The rows hold 12 crystals that contain oxygen. Their minimum direct gaps are calculated values, obtained with B3LYP in VASP. All crystal structures had been relaxed with PBE before these calculations. The mean atomic masses need no calculation. The formulas fix them.

| crystal | structure | minimum direct gap (eV) | mean atomic mass (u) |
|---|---|---|---|
| ScAlO3 | R3c | 6.9 | 24 |
| ScAlO3 | Pnma | 6.8 | 24 |
| TiO2 | C2/m | 4.7 | 27 |
| CaTiO3 | cubic perovskite | 4.1 | 27 |
| MgTi2GeO6 | R3 | 3.5 | 29 |
| KScZr2O6 | Amm2 | 5.7 | 36 |
| SrTiO3 | I4/mcm | 3.6 | 37 |
| Y2ZrO5 | Cmcm | 6.3 | 44 |
| Ba2HfTiO6 | P4/mmm | 4.1 | 60 |
| ScBiO3 | P6_3/mmc | 3.3 | 60 |
| Cu2Ag2SO | Cmm2 | 2.3 | 65 |
| BaSn2PbO6 | Pmm2 | 3.2 | 68 |

At the top for minimum direct gap stands ScAlO3 (R3c), with 6.9 eV. At the bottom stands Cu2Ag2SO, with 2.3 eV. Where the minimum direct gap is larger, the mean atomic mass is mostly lower.

Compare Y2ZrO5 with CaTiO3. The minimum direct gap is 6.3 eV for Y2ZrO5 and 4.1 eV for CaTiO3. The mean atomic mass is 44 u and 27 u. So Y2ZrO5 has the larger minimum direct gap and yet the higher mean atomic mass. A further exception: Ba2HfTiO6 has a larger minimum direct gap than MgTi2GeO6 (4.1 eV vs. 3.5 eV), but its mean atomic mass is higher (60 u vs. 29 u). The crystals that contain scandium, 4 of them, have a mean minimum direct gap of 5.7 eV. For those that do not, it is 4.0 eV.